The table lists the minimum optical phonon frequency and formation energy of 9 crystals that contain aluminium, calculated with SevenNet-l3i5 in SevenNet.

| crystal | min. optical phonon at Γ (cm⁻¹) | formation energy (eV/atom) |
|---|---|---|
| La2LuAlO6 (P4/mmm) | -213.15 | -3.211 |
| SrNbAl2O6 (I-42m) | -271.15 | -2.645 |
| AlInO3 (I4/mcm) | -261.93 | -2.098 |
| TiAlBi2O6 (Fm-3m) | -182.07 | -1.988 |
| YScAlN3 (P3m1) | 139.61 | -1.484 |
| VAlFe2 (Heusler) | 206.16 | -0.471 |
| TiAlCoCu (Pmm2) | 76.85 | -0.226 |
| Al4WMo (F222) | -64.12 | -0.189 |
| Ba3Hf3Al2As2 (P-4m2) | -61.85 | 0.012 |

Across the table the minimum optical phonon frequency ranges from -271.15 cm⁻¹ for SrNbAl2O6 to 206.16 cm⁻¹ for VAlFe2. Sorting by minimum optical phonon frequency roughly sorts by formation energy too: a higher minimum optical phonon frequency mostly goes with a higher formation energy. The tendency does not hold for YScAlN3 and Al4WMo. With a minimum optical phonon frequency of 139.61 cm⁻¹ against -64.12 cm⁻¹, YScAlN3 still has a formation energy of -1.484 eV/atom, which is lower than the -0.189 eV/atom of Al4WMo. The mean minimum optical phonon frequency is -232.07 cm⁻¹ for the 4 crystals that contain oxygen and 59.33 cm⁻¹ for all others. The table lists imaginary phonon frequencies as negative numbers. Where one appears, the structure is not stable in this form.